## Calculated mean nearest-neighbour distance and density for crystals of space group R3c

For 11 crystals of space group R3c, the mean nearest-neighbour distance and density were calculated with PET-OMAD-S. The calculations were done in UPET. The table shows the results. The mean atomic mass column was not calculated. It comes from the formula of each crystal.

| crystal | mean nearest-neighbour distance (Å) | density (g/cm³) | mean atomic mass (u) |
|---|---|---|---|
| K3SbS3 | 2.729 | 2.76 | 47.9 |
| Ag3AsSe3 | 2.492 | 6.78 | 90.8 |
| MgSiSe3 | 2.441 | 4.59 | 57.9 |
| Ag3SbS3 | 2.424 | 6.04 | 77.4 |
| ScInO3 | 2.072 | 5.67 | 41.6 |
| GaBiO3 | 2.014 | 9.01 | 65.3 |
| ScGaO3 | 1.960 | 5.10 | 32.5 |
| LiTaO3 | 1.944 | 7.47 | 47.2 |
| AlInO3 | 1.934 | 6.17 | 38.0 |
| ScAlO3 | 1.913 | 4.08 | 24.0 |
| ZnGeO3 | 1.898 | 6.47 | 37.2 |

The mean nearest-neighbour distance ranges from 1.898 Å for ZnGeO3 to 2.729 Å for K3SbS3. The mean nearest-neighbour distance and the mean atomic mass seem to rise together. There may be exceptions to this. One exception can be seen when K3SbS3 is compared with Ag3SbS3. K3SbS3 has the larger mean nearest-neighbour distance, 2.729 Å against 2.424 Å. But its mean atomic mass is lower, 47.9 u against 77.4 u. ScGaO3 and AlInO3 are another exception. ScGaO3 has the larger mean nearest-neighbour distance, with 1.960 Å against 1.934 Å. Still, its mean atomic mass of 32.5 u is lower than the 38.0 u of AlInO3. The series ScAlO3 1.913 Å, ScGaO3 1.960 Å, ScInO3 2.072 Å follows one group of the periodic table downward. The mean nearest-neighbour distance becomes larger at every step.